Listed here are the maximum gap near the Fermi level, change in volume per atom and distance to the site's neighbours of 15 point defects in crystals that contain arsenic. Each value was computed with r2SCAN in the unnamed plane-wave code.

\begin{tabular}{lrrrrr}
\hline
crystal & crystal structure & defect & max. gap near the Fermi level (eV) & change in volume (\%) & mean distance to neighbours (Å) \\
\hline
GaInAs2 & R3m & Cd-doped, cell of 28 atoms & 0.2 & 1.1 & 2.64 \\
InAs & zinc blende & 6.25\% Nb & 0.4 & -0.3 & 2.56 \\
In2AsP & R3m & Se-doped, cell of 28 atoms & 0.5 & 1.5 & 2.74 \\
Al2Ga4SbAs5 & Pm & Bi-doped, cell of 48 atoms & 0.5 & 0.4 & 2.65 \\
AlIn2As3 & P3m1 & Se-doped, cell of 48 atoms & 0.5 & 0.9 & 2.74 \\
Ga4SbAsP2 & Amm2 & Si-doped, cell of 32 atoms & 0.6 & -0.3 & 2.42 \\
GaAs & wurtzite & Cu-doped, cell of 36 atoms & 0.8 & -0.8 & 2.37 \\
CdSiAs2 & I-42d & Ga-doped, cell of 40 atoms & 0.9 & -0.2 & 2.54 \\
Al4SbAs2P & P-42m & Se-doped, cell of 32 atoms & 0.9 & 0.7 & 2.58 \\
In6AsP5 & C222 & Mg-doped, cell of 24 atoms & 1.0 & -0.5 & 2.54 \\
Al3GaSb2AsP & Pm & Te-doped, cell of 32 atoms & 1.1 & 0.5 & 2.74 \\
Ga5As4P & Cm & Si-doped, cell of 50 atoms & 1.2 & -0.1 & 2.38 \\
Ga2AsP & Pmn2\_1 & Si-doped, cell of 32 atoms & 1.4 & 0.5 & 2.38 \\
AlAs & zinc blende & Bi-doped, cell of 54 atoms & 1.6 & 1.3 & 2.64 \\
Al2GaAs2P & Cm & 11.1\% Te & 1.8 & 1.2 & 2.66 \\
\hline
\end{tabular}

The change in volume per atom is largest for Se-doped In2AsP (1.5 %) and smallest for Cu-doped GaAs (-0.8 %). Where the change in volume per atom is larger, the distance to the site's neighbours is mostly larger as well.

An exception is Si-doped Ga2AsP. It has a larger change in volume per atom than InAs with 6.25% Nb (0.5 % and -0.3 %), yet a smaller distance to the site's neighbours (2.38 Å and 2.56 Å). Of these crystals, 6 contain aluminium. Their mean change in volume per atom is 0.8 %, against 0.1 % for the others.